### Table of minimum direct gap and effective hole mass for crystals of three elements

Using GPAW with PBE, we computed the minimum direct gap and effective hole mass of 16 crystals of three elements. The results are listed in the table. All crystals had first been relaxed with LDA, and these structures were then used for the calculations. The mean atomic mass was not calculated in the runs. It was worked out from the chemical formula.

```
crystal   structure  mean atomic mass (u)  minimum direct gap (eV)  hole mass (mₑ)
KLaO2          R-3m                    53                     3.77           1.567
B6Sb5P         P3m1                    59                     0.69           0.225
Mg3ZnO4        P3m1                    25                     2.19           1.006
Si5SnC6        P3m1                    28                     2.45           0.623
MgGeO3          R-3                    29                     4.42           2.034
CsPb2Br5     I4/mcm                   118                     3.21           1.199
Si2CO6           C2                    18                     6.70           2.659
ZrGeO4         Cmmm                    38                     1.51           1.708
CsPb2I5      I4/mcm                   148                     1.98           0.976
YAlO3           R-3                    33                     4.93           1.637
Zn4SeS3        P3m1                    55                     1.83           0.388
HfGeO4         Cmmm                    53                     1.78           1.668
ZrSnS4         Imma                    56                     0.41           0.624
Al4AsP3        Amm2                    34                     1.42           0.315
NaLaO2         R-3m                    48                     4.54           1.210
In4AsP3        Amm2                    78                     0.55           0.108
```

Crystals with a larger effective hole mass tended to have a larger minimum direct gap as well. This did not hold for ZrGeO4 and Si5SnC6. The effective hole mass of ZrGeO4 was larger, 1.708 mₑ against 0.623 mₑ, yet its minimum direct gap was smaller, 1.51 eV against 2.45 eV.